### Maximum atomic spin moment, density of states near the Fermi level and degree of spin polarisation near the Fermi level of crystals of two elements

For 14 crystals of two elements, the maximum atomic spin moment, density of states near the Fermi level and degree of spin polarisation near the Fermi level shown below come from calculations with r2SCAN, run in GPAW 26.7.0. Structural relaxation was done beforehand, with PBE.

```
crystal	structure	max. spin moment of an atom (μB)	DOS within 0.2 eV of the Fermi level (states/eV per atom)	degree of spin polarisation (%)
FeSe	wurtzite	3.414	0.90	86.02
Fe3Pd	P-6m2	2.990	1.04	73.35
FeSe	rock salt	3.388	1.43	73.01
FePd	R-3m	3.159	0.84	67.91
CoCu	I4_1/amd	1.950	0.70	62.08
ZrCo	CsCl type	1.446	0.54	58.06
TiAg3	Cu3Au type	1.282	0.95	48.13
Co7W	Pmm2	1.974	0.87	45.28
NiPd	R-3m	1.068	0.53	44.65
MnO	rock salt	4.447	0.07	43.80
MnS	rock salt	4.330	0.26	35.17
FePt3	Cu3Au type	3.486	0.73	21.52
FeCo	CsCl type	3.077	0.32	19.29
Ga2Fe	P4/mmm	2.532	0.29	1.59
```

As a rule, density of states near the Fermi level and degree of spin polarisation near the Fermi level rise together in this table. The tendency has exceptions, among them TiAg3 and FePd. Although the density of states near the Fermi level of TiAg3 is higher, at 0.95 states/eV per atom against 0.84 states/eV per atom, its degree of spin polarisation near the Fermi level is lower: 48.13 % against 67.91 %. Also at odds with the tendency are Co7W and CoCu. Of the two, Co7W has the higher density of states near the Fermi level, at 0.87 states/eV per atom against 0.70 states/eV per atom for CoCu, and yet its degree of spin polarisation near the Fermi level of 45.28 % is lower than the 62.08 % of CoCu. Looking at degree of spin polarisation near the Fermi level alone, FeSe (wurtzite) leads with 86.02 %, and Ga2Fe trails with 1.59 %.